# Films with (001) faces that contain antimony compared by mean nearest-neighbour distance and surface energy

Each row is one of 8 films with (001) faces that contain antimony, with its calculated mean nearest-neighbour distance and surface energy. The method was SevenNet-l3i5, and the program was SevenNet 0.13.0.

```
crystal         crystal structure    film  mean nearest-neighbour distance (Å)  surface energy (J/m²)
NaMgSb(001)                P4/nmm   7.6 Å                               3.0968                  0.157
SnSb(001)               rock salt  15.2 Å                               3.0129                  0.232
Ti3Sn2Sb2(001)               C2/m  10.7 Å                               2.7369                  0.546
PtSb2(001)                   Pa-3   6.5 Å                               2.6666                  0.572
PdSb2(001)                   Pa-3   6.5 Å                               2.6637                  0.543
RuSbTe(001)                P2_1/c   6.1 Å                               2.5954                  0.652
CoSbS(001)                  P2_13   8.8 Å                               2.3275                  0.586
Sb3N5(001)                   Cmcm   5.2 Å                               2.0428                  1.512
```

No crystal in the table exceeds NaMgSb(001) in mean nearest-neighbour distance, at 3.0968 Å. None falls below Sb3N5(001), at 2.0428 Å. Surface energy and mean nearest-neighbour distance run in opposite directions, as a rule. A higher surface energy mostly comes with a smaller mean nearest-neighbour distance. Exceptions exist. Take Ti3Sn2Sb2(001): its surface energy, 0.546 J/m², is higher than that of PdSb2(001), 0.543 J/m². Yet its mean nearest-neighbour distance, 2.7369 Å, is larger than that of PdSb2(001), 2.6637 Å.